Point defects in crystals that contain tantalum: calculated density of states near the Fermi level and change in volume per atom

We used the unnamed code with r2SCAN+SOC to calculate the density of states near the Fermi level and change in volume per atom of 11 point defects in crystals that contain tantalum, and the table summarizes what came out.

| crystal | crystal structure | defect | DOS within 0.4 eV of the Fermi level (states/eV per atom) | change in volume (%) |
|---|---|---|---|---|
| Ta | bcc | 1.85% Y | 1.3 | 0.633 |
| TaCo3 | Cu3Au type | 12.5% W | 0.8 | -0.464 |
| TiTaAl2 | P4/mmm | Ga-doped, cell of 32 atoms | 0.6 | -0.193 |
| Ta2Si | I4/mcm | 12.5% Sn | 0.5 | 2.633 |
| TaBe2 | cubic Laves | Cu-doped, cell of 24 atoms | 0.5 | -2.703 |
| TaC | rock salt | 6.25% Al | 0.3 | -0.776 |
| TaMoN | P4/nmm | 6.25% As | 0.3 | 2.658 |
| Ta5B6 | Cmmm | 8.33% N | 0.3 | 1.282 |
| TaW2Mo2C5 | P3m1 | 16.7% Mn | 0.3 | -1.394 |
| Ta4AlC3 | P6_3/mmc | 12.5% Ti | 0.2 | -1.239 |
| TaNbN2 | P-6m2 | 6.25% F | 0.2 | 0.963 |

Across the table, the change in volume per atom ranges from -2.703 % for Cu-doped TaBe2 to 2.658 % for TaMoN with 6.25% As. No consistent trend links the density of states near the Fermi level to the change in volume per atom in these data. The mean change in volume per atom is -1.136 % among the 3 crystals that contain carbon and 0.601 % among those that do not.